# Shear modulus and density of crystals that contain phosphorus

Each of the 10 crystals that contain phosphorus in this table has its shear modulus and density from a GFN1-xTB calculation run in tblite 0.8.0.

| crystal | structure | shear modulus (GPa) | density (g/cm³) |
|---|---|---|---|
| In3AsP2 | P-4m2 | 19 | 4.93 |
| In5AsP4 | Cm | 23 | 4.78 |
| AlGa6InAs6P2 | Cm | 28 | 4.74 |
| Ga2In3P5 | R3m | 30 | 4.31 |
| AlGa3In2AsP5 | P1 | 33 | 4.14 |
| AlGa2In3P6 | Pm | 31 | 4.04 |
| Al2Ga4SbP5 | Pm | 35 | 3.70 |
| Al7GaAs6P2 | Imm2 | 31 | 3.68 |
| Al3BAs2P2 | P3m1 | 37 | 3.27 |
| AlB5P6 | Cm | 94 | 2.74 |

The highest density in the table belongs to In3AsP2, at 4.93 g/cm³, and the lowest density to AlB5P6, at 2.74 g/cm³. A higher density generally goes with a lower shear modulus here, although individual crystals may not follow it. One pair that goes against it is AlGa3In2AsP5 and Al7GaAs6P2. Although AlGa3In2AsP5 has the higher density, 4.14 g/cm³ compared with 3.68 g/cm³, its shear modulus of 33 GPa is higher than the 31 GPa of Al7GaAs6P2.